The table below lists mean nearest-neighbour distance, surface energy and work function for 9 films that contain strontium, calculated with PBEsol in GPAW 26.7.0.

| crystal | crystal structure | film | mean nearest-neighbour distance (Å) | surface energy (J/m²) | work function (eV) |
|---|---|---|---|---|---|
| SrNiCuAs2(100) | I-4m2 | 4.1 Å | 2.456 | 0.87 | 3.7 |
| SrPd2Ge2(100) | I4/mmm | 4.4 Å | 2.566 | 1.01 | 3.7 |
| SrAl2GaAs(11-20) | P3m1 | 6.4 Å | 2.678 | 0.72 | 3.8 |
| SrGa2CdPd(110) | P4/nmm | 8.8 Å | 2.681 | 0.98 | 3.6 |
| SrGe2(11-20) | CdI2 type | 8.2 Å | 2.760 | 0.71 | 3.6 |
| SrAl2Ga2(010) | C2/m | 4.4 Å | 2.777 | 0.90 | 3.8 |
| SrGa4(100) | I4/mmm | 4.4 Å | 2.782 | 0.83 | 3.9 |
| Sr4BiSb(100) | I4mm | 10.0 Å | 3.321 | 0.49 | 2.4 |
| Ba3Sr(110) | Fm-3m | 6.8 Å | 4.040 | 0.36 | 2.5 |

The largest mean nearest-neighbour distance in the table belongs to Ba3Sr(110) (4.040 Å), the smallest to SrNiCuAs2(100) (2.456 Å). Broadly, a higher surface energy comes with a smaller mean nearest-neighbour distance in this table, although the pattern is not strict. The tendency does not hold for SrAl2Ga2(010) and SrAl2GaAs(11-20). Although SrAl2Ga2(010) has the higher surface energy, 0.90 J/m² compared with 0.72 J/m², its mean nearest-neighbour distance of 2.777 Å is larger than the 2.678 Å of SrAl2GaAs(11-20).